### Mean nearest-neighbour distance and refractive index at 193 nm of crystals that contain silicon

Calculations with PBEsol in GPAW 26.7.0 give the mean nearest-neighbour distance and refractive index at 193 nm of the 11 crystals that contain silicon listed in the table below.

| crystal | structure | mean nearest-neighbour distance (Å) | refractive index at 193 nm |
|---|---|---|---|
| Mo3SiGe5 | C2 | 2.609 | 1.924 |
| Nb3Si | Pm-3n | 2.603 | 1.845 |
| CdCu2SiTe4 | Ama2 | 2.581 | 1.405 |
| Hf5Si3 | P6_3/mcm | 2.700 | 2.220 |
| SiO2 | P3_221 | 1.630 | 1.826 |
| SiN2 | Pa-3 | 1.605 | 3.188 |
| W2Mo4Si3 | C2 | 2.408 | 1.186 |
| Ti5Si3 | P6_3/mcm | 2.545 | 2.164 |
| SiSn6O8 | F-43m | 1.946 | 1.537 |
| MoSiGe | P3_212 | 2.597 | 2.101 |
| Mo2Si | P-31m | 2.402 | 1.006 |

Of all the crystals in the table, SiN2 has the highest refractive index at 193 nm, 3.188, and Mo2Si the lowest, 1.006. The mean nearest-neighbour distance and the refractive index at 193 nm do not appear to be related in any clear way for these crystals.